I calculated the mean nearest-neighbour distance and density of 19 crystals of space group P6_3/mmc that contain nitrogen with PBEsol in SIESTA and list the results in the table below. The mean atomic mass in the table is not a result of the calculations but follows directly from each formula.

```
crystal,mean nearest-neighbour distance (Å),density (g/cm³),mean atomic mass (u)
CdWN2,2.1976,11.825,81.1
TlGeN2,1.9310,7.484,76.3
YTaN2,2.2556,10.413,74.5
WN2,1.6407,12.337,70.6
ZnWN2,2.1339,11.734,69.3
ScTaN2,2.1957,9.964,63.5
Sn2SN2,2.2936,6.431,59.5
Mo2AlN,2.3037,7.642,58.2
NbN,2.2015,8.295,53.5
Zr2SN2,2.2594,5.635,48.5
MgMoN2,2.1273,6.343,37.1
Ti2SiN,2.2172,4.727,34.5
Ti2AlN,2.2555,4.383,34.2
CrN,1.9963,6.973,33.0
TiCrN2,2.0616,5.924,32.0
TiN,2.0120,4.663,30.9
ScN,2.1362,3.703,29.5
MgVN2,2.0668,4.701,25.8
Na3N,2.4944,2.135,20.7
```

In terms of density, WN2 (12.337 g/cm³) and Na3N (2.135 g/cm³) mark the two ends of the set. Crystals with a higher density tend to have a higher mean atomic mass as well. Compare CrN and Zr2SN2. The density of CrN is higher (6.973 g/cm³ against 5.635 g/cm³), but its mean atomic mass is lower (33.0 u against 48.5 u), contrary to the tendency. The lower density of Zr2SN2 compared with CrN comes from its larger volume per atom, 14.29 Å³ against 7.86 Å³. Density equals the mean atomic mass over the volume per atom, so the extra room outweighs the heavier atoms of Zr2SN2. Averaged over the 3 crystals that contain tungsten, the density is 11.965 g/cm³. The remaining crystals average 6.213 g/cm³.